## Results for sheets that contain tellurium: minimum direct gap and effective hole mass

The following table gives calculated values of the minimum direct gap and effective hole mass for 7 sheets that contain tellurium. All calculations were carried out with r2SCAN in VASP. The crystal structures had been relaxed beforehand with r2SCAN+D3(BJ).

```
crystal            form  minimum direct gap (eV)  hole mass (mₑ)
Bi2Te2S    single layer                      1.5           0.348
Mo2TeSe2S  single layer                      1.5           0.631
WMoTeSe3       2 layers                      1.4           1.110
GaInTeSe       3 layers                      1.0           2.009
MoTeSe         2 layers                      0.8           1.611
Bi2Te2Se       3 layers                      0.7           1.158
BiSbTe2Se      3 layers                      0.6           1.249
```

Where the minimum direct gap was larger, the effective hole mass was mostly smaller. One exception was GaInTeSe: its minimum direct gap was larger than that of Bi2Te2Se (1.0 eV against 0.7 eV), yet its effective hole mass, 2.009 mₑ, was larger than the 1.158 mₑ of Bi2Te2Se.